**Fermi velocity, density of states near the Fermi level and mean nearest-neighbour distance for a set of crystals of space group P4/mmm**

The table lists the Fermi velocity, density of states near the Fermi level and mean nearest-neighbour distance of 8 crystals of space group P4/mmm, calculated with PBEsol in VASP 6.6.1.

```
crystal  mean Fermi velocity (×10⁵ m/s)  DOS within 0.2 eV of the Fermi level (states/eV per atom)  mean nearest-neighbour distance (Å)
Ga2InCu                            12.1                                                       0.42                                 2.87
GaCuTe2                             7.8                                                       0.46                                 2.77
TaRhIr2                             6.0                                                       0.40                                 2.74
Al3Mo                               5.5                                                       0.56                                 2.75
HfTiAsC                             5.4                                                       0.41                                 2.39
TiVN2                               5.1                                                       0.63                                 2.07
FeCo2Cu                             3.4                                                       0.72                                 2.47
LaMnAl2                             2.7                                                       0.91                                 2.67
```

Broadly, Fermi velocity and mean nearest-neighbour distance rise together, so a higher Fermi velocity usually means a larger mean nearest-neighbour distance. Compare HfTiAsC and LaMnAl2: the Fermi velocity is 5.4 ×10⁵ m/s against 2.7 ×10⁵ m/s, so higher for HfTiAsC, but the mean nearest-neighbour distance of HfTiAsC, 2.39 Å, is smaller than the 2.67 Å of LaMnAl2. At the extremes of mean nearest-neighbour distance stand Ga2InCu with 2.87 Å and TiVN2 with 2.07 Å.